The table lists the band gap, ionisation energy and electron affinity of 8 sheets that contain nitrogen. All values were calculated with HSE06@PBE in GPAW 26.7.0. Before these calculations, all structures were relaxed with rev-vdW-DF2.

<table>
<tr><th>crystal</th><th>form</th><th>band gap (eV)</th><th>ionisation energy (eV)</th><th>electron affinity (eV)</th></tr>
<tr><td>Ge2NCl</td><td>2 layers</td><td>1.3</td><td>5.7</td><td>4.38</td></tr>
<tr><td>Ge2BrN</td><td>2 layers</td><td>1.4</td><td>5.5</td><td>4.13</td></tr>
<tr><td>Ge2IN</td><td>single layer</td><td>1.4</td><td>5.4</td><td>4.07</td></tr>
<tr><td>AsN</td><td>2 layers</td><td>2.4</td><td>5.5</td><td>3.08</td></tr>
<tr><td>MoSiH4N2</td><td>2 layers</td><td>3.0</td><td>6.9</td><td>3.97</td></tr>
<tr><td>InB2N3</td><td>3 layers</td><td>3.2</td><td>6.2</td><td>3.00</td></tr>
<tr><td>LiH2NO3</td><td>single layer</td><td>4.5</td><td>7.5</td><td>3.03</td></tr>
<tr><td>BN</td><td>parallel, B over B</td><td>5.5</td><td>6.5</td><td>1.01</td></tr>
</table>

Of all entries, Ge2NCl had the largest electron affinity, at 4.38 eV, and BN the smallest, at 1.01 eV. A larger electron affinity tended to go with a smaller band gap in this table.

An example that did not follow was MoSiH4N2 against AsN. The electron affinity was 3.97 eV for MoSiH4N2 and 3.08 eV for AsN, yet the band gap of MoSiH4N2 (3.0 eV) was larger than that of AsN (2.4 eV). The 3 crystals that contain germanium averaged 4.19 eV in electron affinity, while all other crystals averaged 2.82 eV.